Results for crystals that contain oxygen: band gap and formation energy

For 10 crystals that contain oxygen, we calculated band gap and formation energy with PBE as implemented in CP2K, and the results are collected below. Unlike the other columns, the mean atomic mass needs no calculation, since the formula fixes it.

| crystal | structure | mean atomic mass (u) | band gap (eV) | formation energy (eV/atom) |
|---|---|---|---|---|
| Li3ScMo2As2O14 | P-1 | 28.7 | 2.806 | -1.9199 |
| BaTa3O6 | R3m | 77.6 | 0.000 | -2.1774 |
| In6IrSi2O8 | Fm-3m | 62.7 | 0.000 | -1.5185 |
| LaYSc2O6 | P4/mmm | 41.4 | 2.518 | -3.1948 |
| YSc2Al3O9 | Cmmm | 26.9 | 1.595 | -2.9549 |
| WGe2O6 | C222 | 47.2 | 0.000 | -1.4831 |
| CaHf2SnO6 | Amm2 | 61.2 | 2.887 | -2.9691 |
| Ba3ZrHf2O9 | Cmmm | 66.9 | 3.454 | -3.3782 |
| AuPbO2 | P6_3/mmc | 109.0 | 0.000 | -0.5886 |
| CaTiRuPbO6 | I-4 | 49.2 | 0.000 | -2.0258 |

- Looking at the formation energy, AuPbO2 sits at the top with -0.5886 eV/atom, while Ba3ZrHf2O9 is at the bottom with -3.3782 eV/atom.
- If you compare crystals two at a time, the one with the higher formation energy mostly has the smaller band gap.
- The tendency does not hold for Li3ScMo2As2O14 and BaTa3O6. The formation energy is -1.9199 eV/atom for Li3ScMo2As2O14 and -2.1774 eV/atom for BaTa3O6, while the band gap is 2.806 eV and 0.000 eV respectively, so the band gap of Li3ScMo2As2O14 is larger.

With PBE, calculated band gaps usually come out below the measured ones.